**A computational survey of band gap, effective electron mass and effective hole mass in crystals of three elements**

Calculated values of the band gap, effective electron mass and effective hole mass are presented for 9 crystals of three elements. The calculations were carried out with VASP at the r2SCAN level. The geometries used here were obtained from earlier relaxations with PBE. The column for mean atomic mass is taken from the formula and is not a result of the calculations.

| crystal | structure | band gap (eV) | electron mass (mₑ) | mean atomic mass (u) | hole mass (mₑ) |
|---|---|---|---|---|---|
| HfTiO4 | P2_1/m | 3.6 | 1.52 | 48.39 | 1.80 |
| Mg4TeSe3 | R3m | 2.1 | 0.21 | 57.72 | 0.54 |
| Mg2Zn3O5 | R3m | 1.8 | 0.26 | 32.47 | 0.91 |
| Na2PtO3 | Fddd | 1.8 | 1.69 | 48.18 | 1.93 |
| Zn4CdTe5 | I-4m2 | 1.4 | 0.10 | 101.19 | 0.22 |
| Ag3I2Br | P-3m1 | 1.4 | 0.19 | 109.55 | 0.50 |
| Sc3In2N5 | I4/mmm | 0.9 | 0.35 | 43.45 | 0.54 |
| SnPTe3 | P2_1/c | 0.7 | 0.35 | 106.50 | 1.16 |
| Si5SnC6 | P3m1 | 0.6 | 0.30 | 27.60 | 0.59 |

Of the crystals considered, Na2PtO3 has the largest effective hole mass, at 1.93 mₑ, whereas Zn4CdTe5 has the smallest, at 0.22 mₑ. In broad terms, the effective hole mass tends to be larger where the effective electron mass is larger. Sc3In2N5 and Mg2Zn3O5 run counter to this tendency. The effective electron mass of Sc3In2N5 (0.35 mₑ) exceeds that of Mg2Zn3O5 (0.26 mₑ), whereas the effective hole mass of Sc3In2N5 (0.54 mₑ) is smaller than that of Mg2Zn3O5 (0.91 mₑ).